Ionisation energy, electron affinity and minimum direct gap of films that contain selenium

Listed below are 11 films that contain selenium. Their ionisation energy, electron affinity and minimum direct gap were calculated in GPAW 26.7.0 with HSE06@PBE. Before these calculations, all structures were relaxed with r2SCAN.

```
crystal          crystal structure    film  ionisation energy (eV)  electron affinity (eV)  minimum direct gap (eV)
KHgSe(001)                    C2/m  21.7 Å                    3.63                    2.29                      1.5
Pb2SeS(100)                 P4/nmm   8.6 Å                    4.94                    3.24                      1.8
Mg2SeS(100)                   Pmmn   5.6 Å                    5.29                    3.91                      1.4
ZrHfSe4(010)                P2_1/m   7.9 Å                    5.61                    3.82                      1.8
Pb4TeSeS2(100)                C2/m  14.0 Å                    5.70                    3.99                      1.8
ZnPbSeS(10-10)              P6_3mc  10.2 Å                    5.73                    3.85                      2.0
HfSe2(001)                  P2_1/c  13.2 Å                    5.79                    3.98                      1.9
Li2Se(110)            antifluorite  17.0 Å                    5.81                    1.87                      3.9
Zn3Te2Se(11-20)               P3m1   6.4 Å                    5.92                    3.40                      2.6
Zn4TeSe2S(100)               I-42m   5.7 Å                    6.41                    3.34                      3.1
Zn2CdSeS2(100)               I-4m2   9.9 Å                    6.47                    3.77                      2.7
```

- Minimum direct gap is largest for Li2Se(110) (3.9 eV) and smallest for Mg2SeS(100) (1.4 eV).
- Mostly, a crystal with a larger minimum direct gap also has a higher ionisation energy.
- Against the trend, Li2Se(110) has a larger minimum direct gap than Zn2CdSeS2(100), 3.9 eV against 2.7 eV, while its ionisation energy of 5.81 eV is lower than the 6.47 eV of Zn2CdSeS2(100).